# Values of Fermi velocity and net spin moment per atom in crystals that contain cobalt

Calculations with PBE in FLEUR MaX-R8.1 supplied the Fermi velocity and net spin moment per atom of the 8 crystals that contain cobalt shown in the table. The geometries used here come from an earlier relaxation with PBEsol.

```
crystal     structure  mean Fermi velocity (×10⁵ m/s)  net moment per atom (μB)
Fe2CoCu          Cmmm                            3.07                     1.613
AlCo3           P-6m2                            3.10                     0.987
CoIr3            Pmmm                            4.14                     0.317
TiCoSb   half-Heusler                            1.21                     0.042
MnCoSb   half-Heusler                            2.50                     1.077
MnCo3          P4/mmm                            2.09                     2.049
Co3Au      Cu3Au type                            3.55                     1.288
MnCo2Sb       Heusler                            4.28                     1.486
```

The table shows no clear relation between the net spin moment per atom and the Fermi velocity. MnCo2Sb shows the highest Fermi velocity in the table (4.28 ×10⁵ m/s), while TiCoSb shows the lowest Fermi velocity (1.21 ×10⁵ m/s).